PBE+D3(BJ) calculations in VASP 6.6.1 supplied the formation energy, maximum atomic spin moment, degree of spin polarisation near the Fermi level and density of states near the Fermi level of the 8 crystals that contain cobalt in the following table.

```
crystal              formation energy (eV/atom)  max. spin moment of an atom (μB)  degree of spin polarisation (%)  DOS within 0.2 eV of the Fermi level (states/eV per atom)
CoS (P4/nmm)                             -0.498                             0.364                             34.1                                                        0.8
CoNiO4 (R-3m)                            -0.785                             0.736                             70.4                                                        0.4
CoNiO4 (P2/m)                            -0.784                             0.732                             74.6                                                        0.5
Sr2CoBr2O2 (I4/mmm)                      -2.090                             2.084                             79.8                                                        0.4
CoI2 (P4/mmm)                             0.166                             1.879                             73.7                                                        1.5
CoSO (P3m1)                              -0.532                             0.154                             17.3                                                        1.0
FeCoO4 (P2/m)                            -1.019                             2.033                             83.0                                                        0.6
VCoSe2S2 (P-6m2)                         -0.485                             0.781                             25.9                                                        0.6
```

On the whole, the density of states near the Fermi level is higher where the formation energy is higher. A departure from this is found for VCoSe2S2 and CoSO. Although the formation energy of VCoSe2S2 is higher (-0.485 eV/atom versus -0.532 eV/atom), its density of states near the Fermi level is lower (0.6 states/eV per atom versus 1.0 states/eV per atom). Of the crystals in the table, CoI2 has the highest formation energy, at 0.166 eV/atom, and Sr2CoBr2O2 the lowest, at -2.090 eV/atom.